The following 8 crystals of four elements were calculated with optB88-vdW in SIESTA. The table gives their effective electron mass, band gap and effective hole mass. The calculations use geometries relaxed earlier with rev-vdW-DF2.

```
crystal      structure  electron mass (mₑ)  band gap (eV)  hole mass (mₑ)
WMo3Te2Se6        P3m1                0.81          0.662             1.2
YGa2BN4           P3m1                0.53          1.327             1.6
SnPbCl2O2           Pc                0.86          2.200             1.8
Ga2InBN4          P3m1                0.17          0.972             0.6
Sc3BiTe4Se2        R3m                0.74          0.386             0.7
ScGa2BN4          P3m1                0.59          2.004             0.7
Al2GaBN4          Pmm2                0.36          2.028             2.2
BiSbTe2S            Cm                0.22          0.587             0.3
```

Al2GaBN4 shows the largest effective hole mass in the table (2.2 mₑ). The smallest effective hole mass belongs to BiSbTe2S (0.3 mₑ). Crystals with a larger band gap tend to have a larger effective hole mass as well, though not without exception. Ga2InBN4 is an exception to this: its band gap is larger than that of Sc3BiTe4Se2 (0.972 eV against 0.386 eV), yet its effective hole mass is smaller (0.6 mₑ against 0.7 mₑ).